Calculated distance to the site's neighbours, change in volume per atom and substitution energy of lead-doped crystals that contain oxygen

For 12 lead-doped crystals that contain oxygen, the distance to the site's neighbours, change in volume per atom and substitution energy were calculated with PBEsol in the unnamed plane-wave code. The results are given in the following table.

| crystal | crystal structure | defect | mean distance to neighbours (Å) | change in volume (%) | substitution energy (eV) |
|---|---|---|---|---|---|
| AlGaO3 | R3c | Pb-doped, cell of 40 atoms | 2.24 | 4.96 | 8.070 |
| ScTaO4 | P2/c | Pb-doped, cell of 24 atoms | 2.28 | 3.69 | 7.642 |
| SrSc2O4 | Cmcm | Pb-doped, cell of 42 atoms | 2.32 | 2.30 | 7.544 |
| SiO2 | P3_221 | Pb-doped, cell of 27 atoms | 2.03 | 4.63 | 7.495 |
| Sc2AlInO6 | R3 | Pb-doped, cell of 40 atoms | 2.29 | 4.25 | 6.534 |
| VO2 | P4_2/mnm | Pb-doped, cell of 24 atoms | 2.19 | 5.87 | 5.377 |
| Sr4SnO6 | R-3c | Pb-doped, cell of 44 atoms | 2.20 | 0.93 | 2.640 |
| Sr6TaO8 | Fm-3m | Pb-doped, cell of 30 atoms | 2.77 | 1.35 | 2.522 |
| ScInSi2O7 | C2 | Pb-doped, cell of 44 atoms | 2.35 | 1.38 | 2.220 |
| Ba3In2O5F2 | I4/mmm | Pb-doped, cell of 24 atoms | 2.20 | 3.78 | 2.211 |
| AlAgO2 | P6_3/mmc | Pb-doped, cell of 32 atoms | 2.29 | 1.94 | 0.315 |
| Sc6In2O | Fm-3m | Pb-doped, cell of 36 atoms | 3.16 | 0.24 | 0.146 |

At 3.16 Å, the distance to the site's neighbours of Pb-doped Sc6In2O is the largest in this set. That of Pb-doped SiO2, at 2.03 Å, is the smallest. As a rule, though not without exceptions, the crystals with the larger distance to the site's neighbours are those with the smaller change in volume per atom. The tendency is not followed by Pb-doped SrSc2O4 and Pb-doped Sr4SnO6. Here Pb-doped SrSc2O4 has the larger distance to the site's neighbours, 2.32 Å compared with 2.20 Å, while its change in volume per atom of 2.30 % is larger than the value of 0.93 % for Pb-doped Sr4SnO6. For Pb-doped AlGaO3 and Pb-doped Sr4SnO6, the distance to the site's neighbours differs only slightly (2.24 Å against 2.20 Å), whereas the change in volume per atom differs markedly (4.96 % against 0.93 %). The defects are neutral, and their energies refer to atoms exchanged with the pure elements.